**Films with (110) faces and their mean nearest-neighbour distance and work function**

The following table collects calculated values of the mean nearest-neighbour distance and work function for 11 films with (110) faces. Each value was obtained with PBEsol, as implemented in VASP.

| crystal | crystal structure | film | mean nearest-neighbour distance (Å) | work function (eV) |
|---|---|---|---|---|
| Si4SO7(110) | – | 12 Å, S at the surface | 1.7885 | 3.9 |
| HfCo(110) | CsCl type | 6.6 Å | 2.6043 | 4.1 |
| NbFeSb(110) | half-Heusler | 10.4 Å | 2.4628 | 4.2 |
| Ge2Sn3(110) | – | 10 Å, Ge at the surface | 2.8259 | 4.6 |
| InP(110) | – | 8 Å, In at the surface | 2.6138 | 4.8 |
| Cu2Pd(110) | – | 8 Å, Pd at the surface | 2.5206 | 4.8 |
| Ti2GaCo3(110) | – | 12 Å, Ga at the surface | 2.4259 | 4.9 |
| SiSn2(110) | – | 12 Å, Si at the surface | 2.8156 | 4.9 |
| NiRuSi2(110) | P4/mmm | 4.1 Å | 2.4023 | 5.0 |
| ZnO(110) | rock salt | 9.0 Å | 2.0461 | 5.2 |
| AuPd(110) | P4/mmm | 10.0 Å | 2.7866 | 5.5 |

In this table, the mean nearest-neighbour distance and the work function show no clear relation. The work function ranges from 3.9 eV for Si4SO7(110) to 5.5 eV for AuPd(110).